Calculated with PBEsol in SIESTA, the electron affinity and band gap of 9 films that contain arsenic are collected in the table below. Relaxation of the crystal structures had been carried out with r2SCAN beforehand.

| crystal | crystal structure | film | electron affinity (eV) | band gap (eV) |
|---|---|---|---|---|
| GaInAsN(11-20) | P3m1 | 3.7 Å | 3.374 | 1.91 |
| Ga4BSb2As3(11-20) | R3m | 4.0 Å | 3.691 | 1.39 |
| Ga3AlAs4(11-20) | P3m1 | 10.0 Å | 3.800 | 1.37 |
| GaIn4As5(11-20) | R3m | 8.5 Å | 3.924 | 1.01 |
| AlGaAsP(010) | Cm | 17.7 Å | 4.207 | 0.96 |
| BaHfAs2(11-20) | R-3m | 4.0 Å | 2.664 | 0.95 |
| In3AsPN(11-20) | P3m1 | 6.0 Å | 4.388 | 0.46 |
| Ga2In3Sb2As3(11-20) | R3m | 6.5 Å | 4.452 | 0.35 |
| AlGa2As3(010) | Imm2 | 6.0 Å | 4.939 | 0.30 |

At the top of the electron affinity range sits AlGa2As3(010) with 4.939 eV. At the bottom is BaHfAs2(11-20) with 2.664 eV. Crystals with a larger band gap mostly have a smaller electron affinity, though not in every case. Against the tendency, Ga3AlAs4(11-20) shows a larger band gap than BaHfAs2(11-20) (1.37 eV vs. 0.95 eV), while its electron affinity is larger (3.800 eV vs. 2.664 eV). Of the crystals in the table, 3 contain aluminium. Their mean electron affinity is 4.315 eV, compared with 3.749 eV for the remainder.